This table holds 11 crystals of space group R-3m that contain nickel. Its columns give the formation energy and net spin moment per atom outside the frozen 4f shells. All values came from PBE calculations in VASP 6.6.1.

| crystal | formation energy (eV/atom) | net moment per atom, without frozen 4f (μB) |
|---|---|---|
| PrEr4Al12Ni3 | -0.34 | 0.0 |
| TbNi5Sb | -0.37 | 0.0 |
| Sm2Mn15Ni2 | 0.03 | 0.5 |
| Nd2Ni17C3 | -0.08 | 0.0 |
| Ho2Ni15Ge2 | -0.24 | 0.2 |
| Sm2Co6NiSi4 | -0.18 | 0.3 |
| Tb2Cr6Fe6Ni5 | 0.07 | 0.6 |
| PrMg2Ni9 | -0.24 | 0.2 |
| Er4Ni3B6 | -0.40 | 0.0 |
| Er2Ni17B3 | -0.18 | 0.0 |
| SmFe2Ni | -0.08 | 1.1 |

The highest formation energy belonged to Tb2Cr6Fe6Ni5. It came to 0.07 eV/atom. The lowest belonged to Er4Ni3B6, at -0.40 eV/atom. We saw a tendency in the table. Where the formation energy was higher, the net spin moment per atom outside the frozen 4f shells was mostly larger too. Compare Nd2Ni17C3 with Ho2Ni15Ge2. The formation energy of Nd2Ni17C3 was -0.08 eV/atom, that of Ho2Ni15Ge2 was -0.24 eV/atom. The net spin moment per atom outside the frozen 4f shells came to 0.0 μB and 0.2 μB. So the net spin moment per atom outside the frozen 4f shells of Nd2Ni17C3 was smaller, against the tendency. The 3 crystals that contain erbium had a mean formation energy of -0.31 eV/atom. The others averaged -0.14 eV/atom.